## Point defects in crystals that contain sulfur compared by distance to the site's neighbours and maximum gap near the Fermi level

Calculations with PBEsol in GPAW 26.7.0 give the distance to the site's neighbours and maximum gap near the Fermi level shown here. The set holds 9 point defects in crystals that contain sulfur.

| crystal | crystal structure | defect | mean distance to neighbours (Å) | max. gap near the Fermi level (eV) |
|---|---|---|---|---|
| CsMo3S3 | P6_3/m | Sb-doped, cell of 28 atoms | 2.8175 | 0.5 |
| SnSeS | – | 25% Cl, sheet | 2.7809 | 0.9 |
| Li2S | antifluorite | 5% Cl | 2.6210 | 3.1 |
| HfSnS4 | Imma | In-doped, cell of 24 atoms | 2.6181 | 0.4 |
| MoSeS | – | 8.33% As, sheet | 2.5670 | 1.6 |
| WS2 | – | As-doped, sheet, cell of 36 atoms | 2.5648 | 1.9 |
| GeS2 | – | 25% In, sheet | 2.4380 | 1.3 |
| Zn2SeS | I-42m | 25% P | 2.3124 | 1.5 |
| Ge2SeS | – | 6.25% Al, sheet | 2.2986 | 0.4 |

Li2S with 5% Cl and In-doped HfSnS4 have nearly the same distance to the site's neighbours, 2.6210 Å and 2.6181 Å. Their maximum gap near the Fermi level differs clearly: 3.1 eV against 0.4 eV. Compare distance to the site's neighbours with maximum gap near the Fermi level. No clear pattern emerges in this table.